The table lists the maximum zone-centre phonon frequency without LO shift and lattice parameter a of 9 crystals with the antifluorite structure, calculated with PET-OMAD-S in UPET 0.3.1.

| crystal | max. phonon at Γ, no LO shift (cm⁻¹) | a (Å) |
|---|---|---|
| Li2O | 536 | 4.58 |
| Na2O | 274 | 5.54 |
| Zn2Si | 233 | 5.82 |
| Li2Te | 300 | 6.45 |
| Na2S | 199 | 6.51 |
| Hg2Ge | 65 | 6.57 |
| Na2Se | 173 | 6.78 |
| Na2Te | 153 | 7.25 |
| Rb2Se | 100 | 7.95 |

The maximum zone-centre phonon frequency without LO shift tends to fall as the lattice parameter a rises across the table. The tendency does not hold for Na2Te and Hg2Ge. Although Na2Te has a larger lattice parameter a, 7.25 Å against 6.57 Å, its maximum zone-centre phonon frequency without LO shift of 153 cm⁻¹ is higher than the 65 cm⁻¹ of Hg2Ge. Among these crystals, the maximum zone-centre phonon frequency without LO shift is highest for Li2O (536 cm⁻¹) and lowest for Hg2Ge (65 cm⁻¹). Down the group, Na2O 274 cm⁻¹, Na2S 199 cm⁻¹, Na2Se 173 cm⁻¹, Na2Te 153 cm⁻¹, the maximum zone-centre phonon frequency without LO shift decreases at every step.